For 13 crystals that contain nickel I give here the maximum atomic spin moments. The values come from my own calculations with PBEsol, run in FLEUR. Unlike the other columns, the mean atomic mass comes from the formula and not from any calculation.

```
crystal      structure  max. spin moment of an atom (μB)  mean atomic mass (u)
Mn2Ni3Pt3         P4mm                             3.408                   109
Co3NiCu            R3m                             1.667                    60
Fe4Ni7Pt5         Cmm2                             3.055                   101
Fe2Ni3Au3         Pmmm                             2.947                   110
FeNiB             Ima2                             1.869                    42
MnNi              Amm2                             2.007                    57
VFeNi6           Fm-3m                             3.041                    57
Fe4Co5NiRu2     I4/mmm                             2.386                    65
MnFeNi9Pt         P4mm                             3.130                    70
Fe3CoNi            R3m                             2.194                    57
VCo4Ni5         P4/mmm                             1.780                    58
FeNiB2          P2_1/c                             0.073                    34
MnFe2Co3Ni2       Pmmm                             2.793                    58
```

Where one crystal has a larger maximum atomic spin moment than another, its mean atomic mass is usually higher too. Compare VFeNi6 and Co3NiCu. Although the maximum atomic spin moment of VFeNi6 (3.041 μB) is larger than that of Co3NiCu (1.667 μB), the mean atomic mass of VFeNi6 (57 u) is lower than that of Co3NiCu (60 u). A near match in maximum atomic spin moment (3.055 μB for Fe4Ni7Pt5, 3.041 μB for VFeNi6) does not bring a match in mean atomic mass, which is 101 u and 57 u respectively.